We calculated the formation energy and mean nearest-neighbour distance of 9 crystals that contain hafnium with LDA, using SIESTA. The table shows the results.

| crystal | structure | formation energy (eV/atom) | mean nearest-neighbour distance (Å) |
|---|---|---|---|
| HfTiW2Mo2 | Imm2 | −0.055 | 2.76 |
| HfSiS | P4/nmm | −1.444 | 2.56 |
| ZrHfS4 | C2/m | −1.787 | 2.52 |
| HfIn3N4 | Pm-3m | −0.593 | 2.32 |
| BaSrHf2O6 | P4/mmm | −3.955 | 2.20 |
| SrHf2PbO6 | P4/nbm | −3.440 | 2.16 |
| Sr2HfTiO6 | P4/mmm | −3.745 | 2.11 |
| HfTi3V2N6 | Pmm2 | −2.122 | 2.07 |
| RbHf2AlO6 | P4/mmm | −3.373 | 2.01 |

Crystals with a higher formation energy mostly have a larger mean nearest-neighbour distance as well. An exception is HfTi3V2N6, whose formation energy of −2.122 eV/atom is higher than that of BaSrHf2O6 (−3.955 eV/atom), while its mean nearest-neighbour distance, 2.07 Å, is smaller than that of BaSrHf2O6, 2.20 Å.